### Oxygen vacancies in crystals that contain oxygen compared by gap between filled and empty levels, defect formation energy, outward shift of the neighbours and maximum shift of a host atom

Below are r2SCAN values of gap between filled and empty levels, defect formation energy, outward shift of the neighbours and maximum shift of a host atom for 13 oxygen vacancies in crystals that contain oxygen, obtained with VASP 6.6.1.

| crystal | crystal structure | defect | gap between filled and empty levels (eV) | defect formation energy (eV) | mean outward shift of neighbours (Å) | max. shift of a host atom (Å) |
|---|---|---|---|---|---|---|
| ScAl2GaO6 | R3 | O vacancy (site 2 of 2), cell of 39 atoms | 3.5 | 6.23 | −0.044 | 0.5 |
| VSO5 | P4/n | O vacancy (1-fold site), cell of 27 atoms | 0.7 | 2.93 | 0.621 | 0.6 |
| Al2O3 | R3m | O vacancy (site 3 of 3), cell of 34 atoms | 4.0 | 1.97 | −0.114 | 0.7 |
| MgZn2O3 | Cmc2_1 | O vacancy (next to 3 Mg and 1 Zn), cell of 23 atoms | 1.6 | 5.92 | −0.056 | 0.3 |
| K2ZrO3 | Pnma | O vacancy (next to 2 Zr), cell of 23 atoms | 1.3 | 6.61 | 0.068 | 0.1 |
| MgO | rock salt | O vacancy, cell of 53 atoms | 3.3 | 1.46 | 0.012 | 0.0 |
| Mg2ZnO3 | P-3m1 | O vacancy (next to 3 Mg and 3 Zn), cell of 23 atoms | 2.4 | 5.85 | −0.040 | 0.1 |
| LiHO | – | O vacancy, sheet, cell of 23 atoms | 4.0 | 4.30 | −1.018 | 1.0 |
| Mg4ZnO5 | C2/m | O vacancy (next to 5 Mg and 1 Zn), cell of 29 atoms | 3.4 | 6.67 | −0.024 | 0.5 |
| MgZnO2 | P4/mmm | O vacancy (next to 2 Mg and 4 Zn), cell of 31 atoms | 2.3 | 5.33 | −0.065 | 0.1 |
| SiGeO4 | P-42_1m | O vacancy (next to 2 Ge and 1 Si), cell of 23 atoms | 3.4 | 5.18 | −0.170 | 0.6 |
| YTaO4 | P2/c | O vacancy (4-fold site), cell of 23 atoms | 1.5 | 6.38 | −0.033 | 0.1 |
| Si3SnO8 | Cmmm | O vacancy (next to 1 O, 2 Si and 1 Sn), cell of 23 atoms | 3.4 | 4.25 | −0.208 | 0.8 |

The outward shift of the neighbours is largest for the O vacancy in VSO5, at 0.621 Å, and smallest for the O vacancy in LiHO, at −1.018 Å. Outward shift of the neighbours and gap between filled and empty levels tend to move in opposite directions across the table.

The O vacancy in Mg4ZnO5 and the O vacancy in MgZn2O3 run against this trend. The outward shift of the neighbours of the O vacancy in Mg4ZnO5 is larger (−0.024 Å against −0.056 Å), but its gap between filled and empty levels is larger (3.4 eV against 1.6 eV). The O vacancy in ScAl2GaO6 and the O vacancy in MgZnO2 also deviate, since the O vacancy in ScAl2GaO6 has the larger outward shift of the neighbours (−0.044 Å vs. −0.065 Å) but the larger gap between filled and empty levels (3.5 eV vs. 2.3 eV). Energies are given for neutral defects, referenced to the pure elements for exchanged atoms.